Table of work function, density of states near the Fermi level and mean nearest-neighbour distance for films that contain mercury

This table lists the work function, density of states near the Fermi level and mean nearest-neighbour distance of 12 films that contain mercury, calculated with PBE in GPAW.

| crystal | crystal structure | film | work function (eV) | DOS within 0.2 eV of the Fermi level (states/eV per atom) | mean nearest-neighbour distance (Å) |
|---|---|---|---|---|---|
| NaHg(001) | – | 8 Å, Hg at the surface | 2.96 | 0.4 | 3.14 |
| SrHg(110) | – | 8 Å, Sr at the surface | 2.82 | 0.9 | 3.43 |
| Ba2SrHg3(110) | – | 8 Å, Ba at the surface | 2.47 | 1.1 | 3.42 |
| Ga2Hg(010) | – | 12 Å, Hg at the surface | 4.38 | 0.5 | 2.79 |
| Na3Ga2Hg(001) | – | 8 Å, Ga at the surface | 3.25 | 0.8 | 2.95 |
| ZnHg(010) | – | 11 Å, Zn at the surface | 4.20 | 0.3 | 2.93 |
| Mn2GaHg(101) | – | 9 Å, Hg at the surface | 4.53 | 0.8 | 2.64 |
| InHg(11-20) | R-3m | 7.4 Å | 3.99 | 0.5 | 3.08 |
| Li6Ga2InHg(11-20) | – | 9 Å, Hg at the surface | 3.66 | 0.4 | 2.73 |
| Na3Au2Hg(001) | – | 8 Å, Au at the surface | 3.14 | 0.4 | 3.04 |
| Na3HgPb2(001) | – | 8 Å, Pb at the surface | 3.36 | 0.4 | 3.12 |
| CdHg(010) | – | 11 Å, Cd at the surface | 3.92 | 0.3 | 3.19 |

The work function and the mean nearest-neighbour distance mostly move in opposite directions, so a larger work function usually means a smaller mean nearest-neighbour distance. Not every pair fits. The work function of CdHg(010) is larger than that of Na3Au2Hg(001) (3.92 eV against 3.14 eV), and still the mean nearest-neighbour distance of CdHg(010) is larger (3.19 Å against 3.04 Å). ZnHg(010) breaks the pattern too when set against Li6Ga2InHg(11-20). Its work function is larger (4.20 eV compared with 3.66 eV), but the mean nearest-neighbour distance of ZnHg(010) (2.93 Å) is larger than that of Li6Ga2InHg(11-20) (2.73 Å). Among these, Mn2GaHg(101) has the largest work function (4.53 eV) and Ba2SrHg3(110) has the smallest work function (2.47 eV).